**Calculated volume per atom and density of crystals that contain tungsten**

The following table covers 15 crystals that contain tungsten. The volume per atom and density given there were calculated in SevenNet with SevenNet-0+D3(BJ). The mean atomic mass follows from the formula alone and was not calculated.

| crystal | structure | volume per atom (Å³) | density (g/cm³) | mean atomic mass (u) |
|---|---|---|---|---|
| CaWS4 | I4_1/a | 23.279 | 4.2 | 58.69 |
| WSiO5 | I4mm | 15.061 | 4.6 | 41.70 |
| Li2ZrWO6 | R3 | 10.960 | 5.8 | 38.49 |
| WMoS4 | C2/m | 17.201 | 6.6 | 68.01 |
| AlGaWO6 | P-42_1m | 10.256 | 6.8 | 41.84 |
| WSiGe2O8 | C2/m | 9.784 | 6.9 | 40.43 |
| W3MoS8 | Imm2 | 17.270 | 7.2 | 75.33 |
| WS2 | P6_3/mmc | 17.362 | 7.9 | 82.65 |
| WMoSe4 | Pmma | 20.088 | 8.2 | 99.28 |
| W2SeS3 | Pmc2_1 | 18.092 | 8.3 | 90.47 |
| WSeS | C2/m | 18.823 | 8.7 | 98.29 |
| WSeS | P-6m2 | 18.776 | 8.7 | 98.29 |
| WSeS | R3m | 18.453 | 8.8 | 98.29 |
| WTeS | R3m | 20.800 | 9.1 | 114.50 |
| WTeSe | P6_3mc | 22.477 | 9.6 | 130.14 |

Crystals with a higher mean atomic mass tend, on the whole, to have a larger volume per atom as well. For WSeS (R3m) and CaWS4 the tendency is reversed. The mean atomic mass is 98.29 u for WSeS (R3m) and 58.69 u for CaWS4, while the volume per atom is 18.453 Å³ and 23.279 Å³, so that the volume per atom of WSeS (R3m) is smaller despite its higher mean atomic mass. Calculations of this kind do not show whether all of these crystals can actually be made, and some of them exist only on paper.